### Computed band gaps across crystals that contain oxygen

Using VASP with rSCAN, we computed the band gaps for a set of 18 crystals that contain oxygen, listed in the table that follows. We took structures that had already been relaxed with PBE. The mean atomic mass listed for each crystal is fixed by its formula and is not an outcome of the calculations. Not every crystal here is known to be makeable. Calculations of this kind can't settle that, and some exist only on paper.

| crystal | mean atomic mass (u) | band gap (eV) |
|---|---|---|
| TiNb3O8 (C2/m) | 37.88 | 0.0 |
| WO3 (ReO3 type) | 57.96 | 0.9 |
| FeHO2 (C2/c) | 22.21 | 1.3 |
| SnPbO3 (C2/m) | 74.78 | 1.7 |
| MnO2 (P4_2nm) | 28.98 | 0.9 |
| RbLaIrO4 (I4mm) | 68.66 | 0.0 |
| SrCaTi2O6 (I4mm) | 31.94 | 2.4 |
| Ba2ZrTiO6 (P4/mmm) | 50.97 | 2.5 |
| HfTi2VO8 (Cmm2) | 37.76 | 0.4 |
| Sr2TiNbO6 (P4/mmm) | 41.20 | 0.0 |
| DyBi2IO4 (P4/mmm) | 96.42 | 1.2 |
| LaRu2SbO6 (R3) | 55.88 | 0.0 |
| HfTiO4 (P2/c) | 48.39 | 3.5 |
| TaNbO5 (I4mm) | 50.55 | 1.7 |
| ZrTiPb2O6 (Amm2) | 64.95 | 2.7 |
| CsLaIrO4 (I4mm) | 75.43 | 0.0 |
| DyBi2BrO4 (P4/mmm) | 90.55 | 0.9 |
| ZrTiN2O (Cc) | 36.62 | 2.0 |

For the 3 entries that contain lanthanum, the mean band gap comes to 0.0 eV, while the remaining crystals average 1.5 eV. In this table, the band gap and the mean atomic mass show no clear relation to each other.